## Poisson's ratio, Young's modulus and transverse speed of sound for a set of crystals that contain molybdenum

For this exercise we computed the Poisson's ratio, Young's modulus and transverse speed of sound of 10 crystals that contain molybdenum with PET-OMAD-S, using UPET 0.3.1, and collected the results in the following table.

| crystal | Poisson's ratio | Young's modulus (GPa) | transverse speed of sound (km/s) |
|---|---|---|---|
| WMoSi4 (Pmmn) | 0.188 | 389 | 4.5 |
| TiMoCN (P3m1) | 0.268 | 395 | 4.7 |
| MoSn2 (P6_222) | 0.277 | 178 | 2.7 |
| Ta3MoSe6 (R3) | 0.285 | 160 | 2.6 |
| WMoC (Pmn2_1) | 0.306 | 354 | 3.2 |
| WMoO6 (Amm2) | 0.313 | 152 | 3.2 |
| Ag3Ir3W4Mo2 (Pm) | 0.323 | 285 | 2.5 |
| Pd3Mo2 (Cmcm) | 0.329 | 245 | 2.8 |
| AgMo3 (P2/m) | 0.362 | 182 | 2.5 |
| NbVMo2 (P2/m) | 0.371 | 161 | 2.5 |

On the whole, the Poisson's ratio falls as the transverse speed of sound rises: where the transverse speed of sound is higher, the Poisson's ratio is usually lower. Not every pair follows the trend. Compare WMoO6 and MoSn2: the transverse speed of sound is 3.2 km/s for WMoO6 and 2.7 km/s for MoSn2, while the Poisson's ratio is 0.313 and 0.277, so here the Poisson's ratio is higher for the crystal whose transverse speed of sound is higher. The Poisson's ratio is highest for NbVMo2, at 0.371, and lowest for WMoSi4, at 0.188.